This table holds calculated maximum atomic spin moment and band gap for 10 crystals of three elements. The calculations were done in SIESTA 5.4.2 at the PBE+U level. All structures come from a preceding relaxation carried out with PBEsol.

| crystal | max. spin moment of an atom (μB) | band gap (eV) |
|---|---|---|
| K2MnF4 (I4/mmm) | 4.61 | 3.813 |
| Mg3CoF8 (Cmmm) | 2.75 | 3.671 |
| TiVO4 (Pmn2_1) | 0.94 | 1.172 |
| MgCoO2 (Pmn2_1) | 2.66 | 1.122 |
| Ni2P2O7 (P2_1/c) | 1.75 | 3.462 |
| RbMnF3 (cubic perovskite) | 4.63 | 4.351 |
| CuSeO4 (Cmcm) | 0.74 | 0.416 |
| MnCO3 (R-3c) | 4.66 | 3.863 |
| CuSO4 (Cmcm) | 0.77 | 0.598 |
| Li2CrF6 (P4_2/mnm) | 1.89 | 1.106 |

- There is a tendency for the band gap to be larger when the maximum atomic spin moment is larger.
- One exception is MgCoO2. Its maximum atomic spin moment is larger than that of Ni2P2O7 (2.66 μB against 1.75 μB), and still its band gap, at 1.122 eV, is smaller than that of Ni2P2O7, at 3.462 eV.
- The largest band gap in the table belongs to RbMnF3, at 4.351 eV. The smallest belongs to CuSeO4, at 0.416 eV.